The table lists band gap and mean nearest-neighbour distance for 9 crystals that contain strontium, calculated with PBE+D3 in CP2K. The mean atomic mass needs no calculation, since the formula already fixes it.

| crystal | mean atomic mass (u) | band gap (eV) | mean nearest-neighbour distance (Å) |
|---|---|---|---|
| Sr2HgBi2 (Ibam) | 158.76 | 0.0 | 3.164 |
| SrIBr (P4/nmm) | 98.14 | 3.0 | 3.327 |
| SrCd2As2 (P-3m1) | 92.46 | 0.2 | 2.819 |
| SrBiSbO6 (P312) | 57.15 | 1.4 | 2.126 |
| Sr2NCl (R-3m) | 56.17 | 1.9 | 2.743 |
| SrO (rock salt) | 51.81 | 3.3 | 2.584 |
| SrSnO3 (cubic perovskite) | 50.87 | 0.7 | 2.230 |
| SrAlSiH (P3m1) | 35.92 | 0.7 | 2.114 |
| SrMg2N2 (P-3m1) | 32.85 | 1.6 | 2.294 |

Crystals with a larger mean nearest-neighbour distance mostly have a higher mean atomic mass as well. The tendency does not hold for SrO and SrBiSbO6. The mean nearest-neighbour distance of SrO is larger, at 2.584 Å against 2.126 Å, but its mean atomic mass is lower: 51.81 u against 57.15 u.